The table covers 9 films that contain silicon. Each row gives minimum direct gap and ionisation energy as calculated with LDA, using SIESTA 5.4.2. The geometries are those relaxed with PBE, a separate step with another method.

| crystal | crystal structure | film | minimum direct gap (eV) | ionisation energy (eV) |
|---|---|---|---|---|
| Si3GeC2(100) | C2 | 10.2 Å | 0.20 | 4.971 |
| Ge2SiN4(010) | P2_1/m | 4.6 Å | 0.48 | 6.172 |
| HfSiC2(11-20) | P6_3mc | 6.6 Å | 1.12 | 3.762 |
| Si3Ge2C(100) | Imm2 | 3.6 Å | 1.25 | 5.122 |
| SiGe5(100) | I-4m2 | 6.1 Å, H-capped | 1.42 | 4.708 |
| SiGe4(001) | C2/m | 5.5 Å, H-capped | 2.08 | 5.266 |
| SiO2(0001) | P3_221 | 5.5 Å | 3.56 | 8.603 |
| Sc2Si2O7(110) | C2/m | 10.2 Å | 4.01 | 7.394 |
| HfSiO4(110) | I4_1/amd | 9.4 Å | 4.19 | 8.127 |

Si3GeC2(100) has the smallest minimum direct gap, 0.20 eV, and HfSiO4(110) the largest, 4.19 eV. I see a tendency for the ionisation energy to be higher in crystals whose minimum direct gap is larger. Compare SiGe5(100) with Ge2SiN4(010). The minimum direct gap is 1.42 eV for SiGe5(100) and 0.48 eV for Ge2SiN4(010). The ionisation energy is 4.708 eV and 6.172 eV. So SiGe5(100) has the larger minimum direct gap and yet the lower ionisation energy. The crystals that contain oxygen (3 of them) have a mean minimum direct gap of 3.92 eV, the others one of 1.09 eV.